Computed band gaps for crystals that contain gallium

For 8 crystals that contain gallium, the table gives band gaps as calculated with WC in Elk 10.4.9. The crystal structures were relaxed beforehand with another method, PBE. The column of mean atomic mass follows from the formula alone.

| crystal | structure | band gap (eV) | mean atomic mass (u) |
|---|---|---|---|
| GaInCu2O4 | P-3m1 | 0.3 | 47 |
| ScGaCu2O4 | P-3m1 | 0.8 | 38 |
| GaIn2As2N | Imm2 | 0.0 | 77 |
| GaCuAg5Sn | Pmm2 | 0.0 | 99 |
| Ga3As2P | I-4m2 | 0.5 | 65 |
| GaSb | zinc blende | 0.0 | 96 |
| AlGaInAs3 | P3m1 | 0.0 | 73 |
| GaAl3N4 | P-43m | 3.3 | 26 |

On the whole, the crystals with a larger band gap are those with a lower mean atomic mass, with some exceptions. Compare Ga3As2P with GaInCu2O4: Ga3As2P has the larger band gap, 0.5 eV against 0.3 eV, and still its mean atomic mass (65 u) is higher than that of GaInCu2O4 (47 u).

Band gaps calculated with WC are usually smaller than measured ones. Whether every crystal here can actually be made is not shown by these calculations. Some are known only on paper.